Band gap and effective electron mass of crystals that contain oxygen

I calculated the band gap and effective electron mass of 10 crystals that contain oxygen with PBE, using CP2K 2026.2, and collected the results in the table below. All structures come from an earlier relaxation with PBEsol, and I used them as they were. The mean atomic mass is not a result of the calculations. It follows directly from each formula.

| crystal | structure | band gap (eV) | mean atomic mass (u) | electron mass (mₑ) |
|---|---|---|---|---|
| Ba3Pb2O7 | I4/mmm | 0.5 | 78 | 0.293 |
| Sn2PbO4 | P4_2/mbc | 0.3 | 73 | 0.239 |
| Cs2TaNbO6 | P4/mmm | 1.4 | 64 | 0.403 |
| Ba2SrCaTi4O12 | I4/mmm | 1.8 | 39 | 0.570 |
| WTeO6 | P4/mbm | 0.4 | 51 | 0.416 |
| Sr2TiPbO6 | P4mm | 0.8 | 53 | 0.303 |
| SrCaHf2O6 | P4/mmm | 3.8 | 58 | 0.485 |
| Sr2ZrHfO6 | Pmna | 3.7 | 54 | 0.614 |
| Bi2SO2 | I4/mmm | 0.8 | 96 | 0.188 |
| SrWO4 | I4_1/a | 4.4 | 56 | 2.990 |

I find the largest band gap for SrWO4 (4.4 eV) and the smallest band gap for Sn2PbO4 (0.3 eV). Most crystals with a larger band gap also come out with a larger effective electron mass. Compare Bi2SO2 with WTeO6. With 0.8 eV against 0.4 eV, Bi2SO2 has a larger band gap, yet its effective electron mass of 0.188 mₑ is smaller than the 0.416 mₑ of WTeO6. The mean band gap comes to 2.9 eV over the 5 crystals that contain strontium, and to 0.7 eV over all others. Keep in mind that PBE band gaps tend to be smaller than the measured gaps.